### A table of ionisation energy and electron affinity for sheets that contain bismuth

Below are 7 sheets that contain bismuth with their ionisation energy and electron affinity, each calculated with optB88-vdW using VASP 6.6.1. Before these calculations, all structures had been relaxed with PBE+D3(BJ).

| crystal | form | ionisation energy (eV) | electron affinity (eV) |
|---|---|---|---|
| Ta2GaBiSe8 | 2 layers | 5.7 | 5.07 |
| Bi2Te3 | 2 layers | 5.2 | 4.67 |
| InBiSe3 | single layer | 5.9 | 5.32 |
| Bi2Se3 | single layer | 6.2 | 5.22 |
| BiIO | 2 layers | 6.5 | 4.94 |
| Bi2S2O | 2 layers | 5.3 | 4.61 |
| BiSbTe3 | 2 layers | 5.0 | 4.58 |

- The electron affinity spans from 4.58 eV for BiSbTe3 to 5.32 eV for InBiSe3.
- The electron affinity and the ionisation energy tend to move in the same direction here, so crystals with a larger electron affinity generally have a higher ionisation energy.
- Compare InBiSe3 and BiIO. The electron affinity is larger for InBiSe3 (5.32 eV against 4.94 eV), but the ionisation energy of InBiSe3 is lower (5.9 eV against 6.5 eV), contrary to the trend.
- The 3 crystals that contain selenium have a mean electron affinity of 5.20 eV, and the others one of 4.70 eV.